Listed here are 12 point defects in crystals that contain titanium together with their defect formation energy, maximum shift of a host atom, outward shift of the neighbours and density of states near the Fermi level, as calculated in the unnamed plane-wave code at the r2SCAN level.

\begin{tabular}{lrrrrrr}
\hline
crystal & crystal structure & defect & defect formation energy (eV) & max. shift of a host atom (Å) & mean outward shift of neighbours (Å) & DOS within 0.4 eV of the Fermi level (states/eV per atom) \\
\hline
Ti3WC2 & Ima2 & Ti vacancy (site 2 of 2), cell of 23 atoms & 4.0 & 0.11 & 0.0 & 0.5 \\
ZrHf3Ti2N6 & C2/m & Ti vacancy, cell of 23 atoms & 2.5 & 0.12 & 0.1 & 0.3 \\
Hf2Ti5N7 & C2/m & Hf vacancy, cell of 27 atoms & 2.9 & 0.20 & 0.1 & 0.3 \\
ZrTi2C3 & P-3m1 & C vacancy (next to 3 Ti and 3 Zr), cell of 23 atoms & 1.3 & 0.10 & 0.1 & 0.2 \\
Ti & fcc & Ti vacancy, cell of 35 atoms & 2.3 & 0.06 & 0.0 & 1.5 \\
TiNbAl6 & C2/m & Al vacancy (next to 8 Al, 3 Nb and 1 Ti), cell of 23 atoms & 3.0 & 0.13 & 0.0 & 0.5 \\
TiRuO4 & P-42\_1m & Ti-on-Ru antisite, cell of 24 atoms & -6.4 & 0.09 & 0.0 & 0.4 \\
Ti2CoNi2Si4 & P3m1 & Ni-on-Co antisite, cell of 36 atoms & -0.3 & 0.04 & 0.0 & 0.3 \\
Ti4Si3Ge & P2/m & Ge-on-Si antisite (site 3 of 3), cell of 32 atoms & 0.1 & 0.12 & 0.0 & 0.5 \\
TiCoSi & P-62m & Co-on-Si antisite (next to 6 Co and 3 Ti), cell of 27 atoms & 2.2 & 0.25 & -0.1 & 0.7 \\
Ti2NbSi2 & P4/mbm & Nb vacancy, cell of 29 atoms & 3.7 & 0.04 & 0.0 & 0.6 \\
Ti5Ir6Mo & Pm & Ir vacancy (site 4 of 6), cell of 23 atoms & 2.3 & 0.25 & 0.0 & 0.6 \\
\hline
\end{tabular}

No clear trend links the maximum shift of a host atom to the defect formation energy among these crystals.

The defects are neutral, and their energies are for atoms exchanged with the pure elements.